The table lists the change in volume per atom, maximum gap near the Fermi level and distance to the site's neighbours of 6 point defects in crystals that contain zinc, calculated with TPSS in VASP 6.6.1.

| crystal | crystal structure | defect | change in volume (%) | max. gap near the Fermi level (eV) | mean distance to neighbours (Å) |
|---|---|---|---|---|---|
| MgZn7O8 | P3m1 | In-doped, cell of 48 atoms | 1.692 | 0.5 | 2.12 |
| Mg2Zn3O5 | R3m | F-doped, cell of 30 atoms | 1.994 | 1.1 | 2.20 |
| MgZnO2 | C2/m | In-doped, cell of 36 atoms | 3.337 | 1.9 | 2.21 |
| K6ZnS4 | P6_3mc | 12.5% As | 2.303 | 1.5 | 2.50 |
| ZnSe | I-4m2 | 25% In, −1% biaxial strain in the (001) plane | 8.591 | 0.6 | 2.75 |
| ZnTe | wurtzite | 25% Ga, +1% biaxial strain in the (0001) plane | 2.438 | 0.3 | 2.76 |

A larger change in volume per atom mostly goes with a larger distance to the site's neighbours. Compared with K6ZnS4 with 12.5% As, In-doped MgZnO2 has a larger change in volume per atom, 3.337 % against 2.303 %, and nevertheless a smaller distance to the site's neighbours, 2.21 Å against 2.50 Å. The 3 crystals that contain oxygen have a mean distance to the site's neighbours of 2.18 Å, the others one of 2.67 Å. The distance to the site's neighbours spans from 2.12 Å for In-doped MgZn7O8 to 2.76 Å for ZnTe with 25% Ga.